Computed maximum atomic spin moments for crystals of space group I4/mcm

We consider 8 crystals of space group I4/mcm. Their maximum atomic spin moments were calculated at the PBE level with VASP 6.6.1 and are listed in the table. Unlike the other columns, the mean atomic mass is fixed by the formula and was not calculated.

```
crystal   max. spin moment of an atom (μB)  mean atomic mass (u)
Fe2B                                   1.9                 40.83
Hf5FeSb2                               0.0                148.98
LiIn4Ni                                0.0                 87.49
LaCr9Ge4                               0.0                 64.10
MnCr4Bi2                               1.7                 97.27
LiFeSn4                                1.4                 89.60
TiMn2Bi                                3.2                 91.68
Nb9Ni4Ge                               0.0                 81.68
```

Sorting the crystals by maximum atomic spin moment does not bring any clear order into their mean atomic masses.